Computed ionisation energy, electron affinity and minimum direct gap of films that contain indium

The table below lists ionisation energy, electron affinity and minimum direct gap for 12 films that contain indium, all calculated with r2SCAN in the unnamed plane-wave code.

| crystal | crystal structure | film | ionisation energy (eV) | electron affinity (eV) | minimum direct gap (eV) |
|---|---|---|---|---|---|
| YScInN3(010) | – | 7 Å, Y at the surface | 3.987 | 2.39 | 1.79 |
| AlInSbN(11-20) | P3m1 | 7.7 Å | 4.808 | 4.61 | 0.27 |
| MgGaInO4(11-20) | R3m | 5.0 Å | 5.978 | 3.88 | 2.10 |
| In4CdSb4S(11-20) | R3m | 4.5 Å | 5.113 | 3.64 | 1.70 |
| InSb(110) | zinc blende | 13.9 Å | 4.738 | 3.94 | 0.80 |
| GaInAsN(11-20) | R3m | 5.7 Å | 5.178 | 4.66 | 0.86 |
| AlIn4Sb5(010) | Cm | 9.1 Å | 4.860 | 3.79 | 1.20 |
| Al2InN3(11-20) | P3m1 | 9.8 Å | 5.310 | 3.80 | 1.51 |
| GaInAs2(11-20) | P3m1 | 8.3 Å | 5.383 | 3.81 | 1.58 |
| In3BiS6(010) | P2_1/m | 5.8 Å | 5.725 | 4.81 | 0.96 |
| AlInBiAs(11-20) | R3m | 6.7 Å | 4.864 | 4.43 | 0.66 |
| Al3InSb3As(11-20) | R3m | 17.3 Å | 4.811 | 4.14 | 0.67 |

Looking at the minimum direct gap, MgGaInO4(11-20) sits at the top with 2.10 eV, while AlInSbN(11-20) is at the bottom with 0.27 eV. The minimum direct gap and the electron affinity tend to move in opposite directions: where the minimum direct gap is larger, the electron affinity is mostly smaller.

The tendency does not hold for MgGaInO4(11-20) and AlIn4Sb5(010). The minimum direct gap is 2.10 eV for MgGaInO4(11-20) and 1.20 eV for AlIn4Sb5(010), while the electron affinity is 3.88 eV and 3.79 eV respectively, so the electron affinity of MgGaInO4(11-20) is larger. Among the crystals that contain aluminium, 5 in number, the mean minimum direct gap is 0.86 eV. For the other crystals it is 1.40 eV.